Ionisation energy, electron affinity and minimum direct gap calculated for films that contain oxygen

The following table reports calculated ionisation energy, electron affinity and minimum direct gap for 9 films that contain oxygen, obtained with HSE06 in the unnamed plane-wave code. The crystal structures used in these calculations had been relaxed beforehand with PBE.

```
crystal           crystal structure                    film  ionisation energy (eV)  electron affinity (eV)  minimum direct gap (eV)
CuScO2(11-20)              P6_3/mmc                   4.9 Å                     4.8                     1.7                      3.2
NbAlO4(100)                    C2/m                   5.8 Å                     8.7                     3.5                      5.4
MgZn2O3(010)                   Imm2                  19.6 Å                     7.1                     4.0                      3.2
KBrO3(11-20)                    R3m                  18.1 Å                     7.3                     1.7                      5.6
In2WO6(001)                P4_2/mnm                  19.3 Å                     5.6                     2.9                      2.7
Mg2TiSiO6(0001)                   –  9 Å, Si at the surface                     8.3                     3.3                      5.1
MgWO4(010)                     P2/c                   5.8 Å                     8.3                     2.9                      5.4
AlInCu2O4(11-20)              P-3m1                   6.2 Å                     5.4                     3.8                      1.7
AlInO3(11-20)                   R3c                   5.2 Å                     7.3                     4.4                      2.9
```

Among the crystals considered, KBrO3(11-20) has the largest minimum direct gap (5.6 eV), whereas AlInCu2O4(11-20) has the smallest minimum direct gap (1.7 eV). The ionisation energy and the minimum direct gap are positively correlated: where the ionisation energy is higher, the minimum direct gap is usually larger too.

For In2WO6(001) and CuScO2(11-20) the trend is reversed: In2WO6(001) has the higher ionisation energy of the two (5.6 eV against 4.8 eV), while its minimum direct gap is smaller (2.7 eV against 3.2 eV). The 3 crystals that contain indium have a mean minimum direct gap of 2.4 eV, compared with 4.7 eV for the remaining crystals.